**Calculated distance to the site's neighbours and change in volume per atom for point defects in crystals that contain oxygen**

For 10 point defects in crystals that contain oxygen we computed the distance to the site's neighbours and change in volume per atom with HSE06 in the unnamed code, and the results are collected in the table.

| crystal | crystal structure | defect | mean distance to neighbours (Å) | change in volume (%) |
|---|---|---|---|---|
| LuVO4 | I4_1/a | 6.25% Se | 2.25 | 6.863 |
| Li2O | antifluorite | Cd-doped, cell of 48 atoms | 2.28 | 6.030 |
| AuPO4 | C2/c | 4.17% Se | 2.19 | 5.499 |
| Ga2O3 | C2/m | Hf-doped, cell of 30 atoms | 2.09 | 4.700 |
| BaGeB2O6 | R-3 | 25% Al | 1.76 | 4.174 |
| Sc2Ge2O7 | C2/m | Se-doped, cell of 33 atoms | 2.21 | 2.497 |
| RuO2 | Pa-3 | Sb-doped, cell of 24 atoms | 2.00 | 2.263 |
| LaTiO3 | Pnma | 4.17% F | 2.18 | 1.288 |
| Bi2SeO2 | I4/mmm | 10% Ga | 1.89 | -0.126 |
| PbTiO3 | P2_1/m | Sb-doped, cell of 30 atoms | 2.32 | -0.615 |

Among these crystals, BaGeB2O6 with 25% Al has the smallest distance to the site's neighbours, 1.76 Å, while Sb-doped PbTiO3 has the largest distance to the site's neighbours, 2.32 Å. We looked for a trend between the distance to the site's neighbours and the change in volume per atom here and found none worth stating. For AuPO4 with 4.17% Se the distance to the site's neighbours is 2.19 Å, for Se-doped Sc2Ge2O7 it is 2.21 Å, almost the same. Their change in volume per atom, on the other hand, is 5.499 % and 2.497 %.